### Net spin moments per atom for crystals that contain cobalt

We calculated the net spin moments per atom of 15 crystals that contain cobalt with r2SCAN, using Quantum ESPRESSO, and the results are listed below. Structure relaxation was done beforehand, using PBE. The mean atomic mass column is not computed by the method. It is fixed by the formula of each crystal.

```
crystal               net moment per atom (μB)  mean atomic mass (u)
TiAlCo2 (P4/mmm)                         0.286                 48.18
La2Co3 (Cmce)                            0.646                 90.92
Co2NiCu3Ir2 (P2)                         0.714                 93.95
ZnCo3C (Pm-3m)                           0.826                 50.84
MnZnCo2F8 (Pm)                           0.917                 32.51
NbCo2Ni (P4/mmm)                         1.025                 67.37
TaCo2 (cubic Laves)                      1.105                 99.61
Ta2NbCo8Mo (P3m1)                        1.252                 85.19
Fe2CoNi2Pd2Pt (Pmmm)                     1.400                 86.99
Co10NiCu (P3m1)                          1.528                 59.30
Co10NiIr (P3m1)                          1.595                 70.02
MnFeCo3Pt3 (P4mm)                        1.722                109.10
MnFeCo3Ni3 (P4mm)                        1.748                 57.96
FeCo5 (P-3m1)                            2.012                 58.42
Fe2CoNi (P4/mmm)                         2.208                 57.33
```

We do not see any clear link between mean atomic mass and net spin moment per atom for these crystals. Crystals that contain iron (5 of them) have a mean net spin moment per atom of 1.818 μB, whereas the other crystals average 0.989 μB.